**Calculated bulk modulus and formation energy for crystals that contain lead**

The table below covers 10 crystals that contain lead. Its columns give the bulk modulus and formation energy. None of these values was measured. They come from r2SCAN calculations in VASP.

| crystal | structure | bulk modulus (GPa) | formation energy (eV/atom) |
|---|---|---|---|
| CsPbI3 | Cmcm | 14.7 | -1.3411 |
| BaPb2 | CdI2 type | 33.2 | -0.6570 |
| BaSrPb4 | P2/m | 33.3 | -0.5921 |
| Hg3PbTe4 | P-43m | 35.1 | -0.1735 |
| GeSnPb2 | P-4m2 | 38.0 | 0.1904 |
| ThPb2 | P4/nmm | 64.7 | -0.3040 |
| Si7Pb | Pm | 81.9 | 0.1750 |
| SrPbO3 | Imma | 122.4 | -1.9499 |
| RhPb | P6/mmm | 124.8 | -0.1434 |
| PbGeO3 | cubic perovskite | 206.8 | -1.5198 |

Of all crystals here, PbGeO3 has the highest bulk modulus: 206.8 GPa. CsPbI3 has the lowest bulk modulus: 14.7 GPa. Knowing the bulk modulus of a crystal in this table does not tell you much about its formation energy. A similar bulk modulus does not mean a similar formation energy. SrPbO3 and RhPb show this: 122.4 GPa and 124.8 GPa for the bulk modulus, but -1.9499 eV/atom and -0.1434 eV/atom for the formation energy.